# Table of density, formation energy and mean nearest-neighbour distance for crystals that contain hydrogen

MACE was used with MACE-MPA-0 for all entries. The table holds density, formation energy and mean nearest-neighbour distance. It covers 10 crystals that contain hydrogen.

```
crystal            density (g/cm³)  formation energy (eV/atom)  mean nearest-neighbour distance (Å)
NaAlH4 (P4_2/nmc)             1.15                      -0.139                                 1.77
CaH2 (Pnma)                   1.94                      -0.643                                 2.30
CsRbP2H4O8 (Pm)               2.89                      -2.006                                 1.47
SrMg2FeH8 (P-3m1)             2.89                      -0.444                                 1.78
Ca2AsH (P4/mmm)               2.96                      -0.927                                 2.55
BaCaGe2H4O8 (I-4)             3.95                      -1.961                                 1.46
NaZnHBr2 (Pmmm)               4.07                      -0.852                                 2.44
BaInCuH6 (F-43m)              4.55                      -0.100                                 1.95
Zr2VCoH6 (Amm2)               5.94                      -0.404                                 1.79
AuHO2 (Pmn2_1)                9.36                      -0.431                                 1.40
```

Compare the density with the mean nearest-neighbour distance. No clear pattern appears. The top value of the mean nearest-neighbour distance belongs to Ca2AsH: 2.55 Å. The bottom value belongs to AuHO2: 1.40 Å.